The table lists the longitudinal speed of sound, Young's modulus and transverse speed of sound of 11 crystals of space group P6_3/mmc. We calculate all values with PBE in VASP.

```
crystal	longitudinal speed of sound (km/s)	Young's modulus (GPa)	transverse speed of sound (km/s)
Li3Sb	4.51	56.51	2.83
GaInO3	6.41	190.34	3.36
Ge	4.82	105.62	2.94
AlAuS2	4.46	82.82	2.28
ScN	8.39	182.98	4.40
Na3Sb	3.67	30.12	2.13
SrGa2P2	5.31	106.45	3.25
MgGa2P2	5.70	104.49	3.32
NaHgSb	2.33	22.45	1.16
CsHgSb	2.39	27.51	1.35
CaGa2P2	5.79	112.43	3.53
```

A higher longitudinal speed of sound mostly goes with a higher transverse speed of sound in this set. The trend does not hold for GaInO3 and CaGa2P2. Although the longitudinal speed of sound of GaInO3 is higher (6.41 km/s against 5.79 km/s), its transverse speed of sound is lower (3.36 km/s against 3.53 km/s).